Effective electron mass and minimum direct gap of crystals that contain gallium

Calculated with PBE in Quantum ESPRESSO, the effective electron mass and minimum direct gap of 17 crystals that contain gallium are listed here. Mean atomic mass needs no calculation and is derived from the formula.

```
crystal            electron mass (mₑ)  mean atomic mass (u)  minimum direct gap (eV)
LiGaF4 (R-3m)                   0.594                    25                     4.73
K4LiGaF8 (C2/m)                 0.757                    28                     4.71
Sc3Zn2GaO8 (Cm)                 0.401                    33                     2.68
ScAl2Ga3N6 (Cm)                 0.242                    33                     2.66
ZnGa4HgS8 (C2)                  0.206                    57                     1.62
GaP (wurtzite)                  0.179                    50                     1.29
Al5Ga2As5P2 (R3m)               0.093                    51                     1.13
GaInCdO4 (Imma)                 0.161                    52                     1.03
GaBP2 (P3m1)                    0.324                    36                     0.97
Ga3InN4 (Pc)                    0.108                    48                     0.96
Al5GaSb2As4 (P1)                0.082                    62                     0.84
AlGa5As2P4 (P3m1)               0.222                    54                     0.81
Al4Ga3As7 (R3m)                 0.058                    60                     0.78
Al2Ga5As5P2 (R3m)               0.058                    60                     0.67
Ga3In2As2P3 (Cm)                0.036                    68                     0.46
GaInCu2O4 (P2/m)                0.467                    47                     0.45
Ga7As6P (R3m)                   0.021                    69                     0.30
```

- At the ends of the minimum direct gap range stand Ga7As6P, with 0.30 eV, and LiGaF4, with 4.73 eV.
- A higher mean atomic mass tends to go with a smaller minimum direct gap, with some exceptions.
- The tendency fails for ZnGa4HgS8 and GaInCu2O4: mean atomic mass 57 u against 47 u, minimum direct gap 1.62 eV against 0.45 eV. The crystal with the higher mean atomic mass, ZnGa4HgS8, has the larger minimum direct gap.
- The tendency likewise fails for GaP against GaBP2: a higher mean atomic mass (50 u against 36 u) goes with a larger minimum direct gap (1.29 eV against 0.97 eV).
- Split by whether they contain arsenic, the crystals give mean minimum direct gaps of 0.71 eV for the 7 that do and 2.11 eV for the others.

Calculations of this kind do not establish that all of these crystals can be made. Some exist only on paper.